**Formation energy, net spin moment per atom and maximum zone-centre phonon frequency without LO shift of crystals of space group P4/mmm**

Below, 7 crystals of space group P4/mmm with their formation energy, net spin moment per atom and maximum zone-centre phonon frequency without LO shift, each value calculated at the PBEsol level in VASP.

```
crystal	formation energy (eV/atom)	net moment per atom (μB)	max. phonon at Γ, no LO shift (cm⁻¹)
AgRu	0.66	0.0	215.31
Fe2NiRu	0.16	1.3	243.74
MnCo3	0.09	2.0	267.16
CoPd	0.09	1.1	235.04
Ni4Cu5Pt	0.05	0.1	274.45
Fe6NiPt	0.01	2.1	296.99
HfRuN2	-0.77	0.1	481.70
```

Maximum zone-centre phonon frequency without LO shift ranges from 215.31 cm⁻¹ for AgRu to 481.70 cm⁻¹ for HfRuN2. In most cases, the crystal with the higher maximum zone-centre phonon frequency without LO shift has the lower formation energy. Fe2NiRu goes against this: its maximum zone-centre phonon frequency without LO shift is higher than that of CoPd (243.74 cm⁻¹ against 235.04 cm⁻¹), yet its formation energy is higher (0.16 eV/atom against 0.09 eV/atom).